Crystals of space group R-3c, minimum direct gaps

This entry lists 9 crystals of space group R-3c together with their minimum direct gaps, which I obtained from mBJ calculations in VASP. The geometries come from an earlier relaxation with r2SCAN. Unlike the other columns, the mean atomic mass needs no calculation, since the formula fixes it.

```
crystal,minimum direct gap (eV),mean atomic mass (u)
MnCO3,4.597,22.99
NiCO3,5.286,23.74
MgGeO3,4.485,28.99
Al2O3,7.992,20.39
NbCuO3,0.165,40.89
MgSiO3,6.152,20.08
In2O3,3.185,55.53
NaNO3,5.425,17.00
ZnCO3,6.732,25.08
```

In this set the minimum direct gap is smallest for NbCuO3 (0.165 eV) and largest for Al2O3 (7.992 eV). I see the mean atomic mass and the minimum direct gap moving in opposite directions in most cases: a crystal with a higher mean atomic mass usually has a smaller minimum direct gap. Compare Al2O3 with NaNO3: the first has the higher mean atomic mass (20.39 u against 17.00 u) and still the larger minimum direct gap (7.992 eV against 5.425 eV). ZnCO3 and MnCO3 are another exception: ZnCO3 has the higher mean atomic mass (25.08 u against 22.99 u), yet its minimum direct gap is larger (6.732 eV against 4.597 eV).